**Calculated maximum zone-centre phonon frequency without LO shift, bulk modulus and minimum optical phonon frequency of crystals of space group P4/mmm that contain oxygen**

Here we consider 14 crystals of space group P4/mmm that contain oxygen and report their maximum zone-centre phonon frequency without LO shift, bulk modulus and minimum optical phonon frequency, which were calculated at the PBEsol level with GPAW.

| crystal | max. phonon at Γ, no LO shift (cm⁻¹) | bulk modulus (GPa) | min. optical phonon at Γ (cm⁻¹) |
|---|---|---|---|
| Ba2TaAlO6 | 702 | 170.98 | 104 |
| ZrPbSeO2 | 395 | 110.94 | -194 |
| CdCuO2 | 499 | 164.01 | 97 |
| SrMgO2 | 480 | 112.00 | -228 |
| CaCuO2 | 612 | 134.76 | 110 |
| BaTiSO2 | 374 | 125.15 | -387 |
| Sr2TiPbO6 | 768 | 150.59 | -218 |
| CaZrSeO2 | 450 | 109.67 | -226 |
| CaTaNO2 | 658 | 211.55 | -288 |
| Mg2ZnCdO4 | 551 | 160.98 | 111 |
| TaPbNO2 | 576 | 213.59 | -241 |
| CaHfSO2 | 569 | 128.97 | -208 |
| KLaZr2O6 | 752 | 166.90 | -75 |
| Cs2TaNbO6 | 666 | 186.77 | -359 |

In terms of maximum zone-centre phonon frequency without LO shift, the table spans from BaTiSO2, at 374 cm⁻¹, up to Sr2TiPbO6, at 768 cm⁻¹. In most cases, a crystal with a higher bulk modulus than another also has a higher maximum zone-centre phonon frequency without LO shift.

Not every pair follows this pattern. Although TaPbNO2 has a higher bulk modulus than Sr2TiPbO6, 213.59 GPa versus 150.59 GPa, its maximum zone-centre phonon frequency without LO shift of 576 cm⁻¹ is lower than that of Sr2TiPbO6, which is 768 cm⁻¹. The crystals CdCuO2 and KLaZr2O6 have nearly the same bulk modulus, 164.01 GPa and 166.90 GPa, yet their maximum zone-centre phonon frequencies without LO shift differ clearly, at 499 cm⁻¹ and 752 cm⁻¹. Negative numbers in the phonon table follow a common convention: they denote imaginary frequencies. A structure with an imaginary frequency is not stable in the form considered here.